### Computed maximum zone-centre phonon frequency without LO shift, density and formation energy for crystals that contain sulfur

This table collects MACE-MPA-0 results for the maximum zone-centre phonon frequency without LO shift, density and formation energy of 19 crystals that contain sulfur. I performed the calculations with MACE 0.3.16. Unlike the other columns, the mean atomic mass requires no calculation and is derived from the formula alone.

```
crystal,"max. phonon at Γ, no LO shift (cm⁻¹)",mean atomic mass (u),density (g/cm³),formation energy (eV/atom)
CaTiSO2 (P4/mmm),405.9,30,3.4,-2.553
Sr2SO5 (C2/m),1080.1,36,3.7,-2.462
LaLuS3 (C2/m),320.3,82,5.5,-2.018
Sr2PtSO6 (I4/m),633.2,50,6.5,-1.602
LaTlS2 (R-3m),234.6,102,5.7,-1.538
Sr3Zr2Te3S4 (I4mm),396.0,80,4.2,-1.422
ZrHf2TiS8 (C222),368.7,63,4.6,-1.357
LaCuPS (P4/nmm),304.8,66,5.7,-1.071
Mg2Cd2SeS3 (P3m1),342.2,56,3.6,-0.991
Ba2AlOsS6 (Fm-3m),359.7,68,5.2,-0.953
CsLiNb2S6 (R32),379.1,52,3.8,-0.813
ScGaAg2S4 (I-42m),297.8,57,4.1,-0.797
Zr2SiGeS8 (Pmmm),390.3,45,3.5,-0.716
Cd6SeS5 (P3m1),272.4,76,4.7,-0.641
TaSnS4 (Cmmm),351.1,71,5.2,-0.566
TiSn3Te4S4 (C2/m),277.0,87,5.1,-0.434
CaOsS3 (cubic perovskite),286.2,65,5.2,-0.396
SnPbTeS (Pmm2),176.8,121,6.3,-0.376
SiSnS4 (F-43m),391.7,46,1.5,-0.002
```

A higher maximum zone-centre phonon frequency without LO shift mostly goes along with a lower mean atomic mass in this set. An exception is found for Sr3Zr2Te3S4 and Mg2Cd2SeS3: the maximum zone-centre phonon frequency without LO shift of Sr3Zr2Te3S4 is higher (396.0 cm⁻¹ against 342.2 cm⁻¹), yet its mean atomic mass is higher (80 u against 56 u). I find another exception in Ba2AlOsS6 and ScGaAg2S4. With 359.7 cm⁻¹ against 297.8 cm⁻¹, Ba2AlOsS6 has the higher maximum zone-centre phonon frequency without LO shift, but its mean atomic mass is higher than that of ScGaAg2S4, at 68 u compared with 57 u. Of all entries, Sr2SO5 has the highest maximum zone-centre phonon frequency without LO shift (1080.1 cm⁻¹) and SnPbTeS the lowest (176.8 cm⁻¹). The mean maximum zone-centre phonon frequency without LO shift is 706.4 cm⁻¹ for the 3 crystals that contain oxygen and 321.8 cm⁻¹ for those that do not.